**Crystals that contain zinc: calculated effective hole mass, effective electron mass and minimum direct gap**

For 10 crystals that contain zinc, the effective hole mass, effective electron mass and minimum direct gap were calculated with PBE. The program used was CP2K 2026.2. The table below shows the results. The structures used here are not relaxed with the same method. They were relaxed earlier with PBEsol. The mean atomic mass in the table is not a result of the calculations. It follows directly from the chemical formula.

| crystal | structure | hole mass (mₑ) | electron mass (mₑ) | mean atomic mass (u) | minimum direct gap (eV) |
|---|---|---|---|---|---|
| MgZnH2F2 | Cmmm | 0.8 | 0.4 | 22 | 1.061 |
| ZnSiN2 | R3m | 0.6 | 0.3 | 30 | 0.840 |
| MgZnO2 | R-3m | 1.2 | 0.3 | 30 | 2.853 |
| SrZnH2F2 | Cmmm | 0.4 | 0.7 | 32 | 0.842 |
| Mg2Zn3S5 | R3m | 0.5 | 0.2 | 41 | 2.343 |
| ZnS | P6_3mc | 0.4 | 0.2 | 49 | 2.203 |
| Zn5SnS6 | P3m1 | 0.6 | 0.8 | 53 | 0.768 |
| Mg6ZnSe7 | R-3m | 0.6 | 0.3 | 55 | 1.421 |
| Zn2CdS3 | P3m1 | 0.5 | 0.2 | 57 | 1.479 |
| ZnSnSe2 | P3m1 | 0.4 | 0.4 | 86 | 0.961 |

Of all crystals in the table, MgZnO2 has the largest minimum direct gap and Zn5SnS6 the smallest. The minimum direct gap and the effective electron mass tend to move in opposite directions: a larger minimum direct gap usually goes with a smaller effective electron mass. Compare MgZnO2 and Zn2CdS3. MgZnO2 has the larger minimum direct gap, 2.853 eV against 1.479 eV. Its effective electron mass, however, is larger: 0.3 mₑ against 0.2 mₑ. The tendency also fails for MgZnH2F2 and ZnSiN2. MgZnH2F2 has the larger minimum direct gap of the two (1.061 eV and 0.840 eV), yet the effective electron mass of MgZnH2F2, 0.4 mₑ, is larger than the 0.3 mₑ of ZnSiN2. Although ZnSiN2 and SrZnH2F2 are almost equal in minimum direct gap (0.840 eV, 0.842 eV), they differ clearly in effective electron mass (0.3 mₑ, 0.7 mₑ). If we take the 4 crystals that contain magnesium, their average minimum direct gap is 1.919 eV. The remaining crystals average 1.182 eV.